The table below lists the effective electron mass, band gap and mean nearest-neighbour distance of 8 crystals that contain nickel, all calculated with SCAN in VASP 6.6.1.

```
crystal,structure,electron mass (mₑ),band gap (eV),mean nearest-neighbour distance (Å)
ThNiSn,half-Heusler,0.3,0.4,2.8274
ZrHfNi2Sn2,R3m,0.5,0.5,2.6103
Hf4NiPt3Ge4,R3m,1.2,1.0,2.5697
NiWPb2O6,Fm-3m,2.2,2.3,2.1037
Zr4NiPt3Ge4,R3m,1.3,1.1,2.5940
Sr2NiWO6,Fm-3m,2.6,2.5,2.0980
Ti4NiPt3Ge4,R3m,2.3,1.0,2.4950
TiNiGe,half-Heusler,0.9,0.7,2.4219
```

Of the crystals listed, Sr2NiWO6 has the largest effective electron mass (2.6 mₑ), while the smallest effective electron mass belongs to ThNiSn (0.3 mₑ). Sorting the crystals by band gap reveals a general tendency for the effective electron mass to be larger where the band gap is larger.

Comparing Zr4NiPt3Ge4 with Ti4NiPt3Ge4 shows a departure from the tendency: Zr4NiPt3Ge4 has the larger band gap (1.1 eV versus 1.0 eV) but the smaller effective electron mass (1.3 mₑ versus 2.3 mₑ). For Ti4NiPt3Ge4 2.3 mₑ, Zr4NiPt3Ge4 1.3 mₑ, Hf4NiPt3Ge4 1.2 mₑ, each step down the group of the varying element lowers the effective electron mass.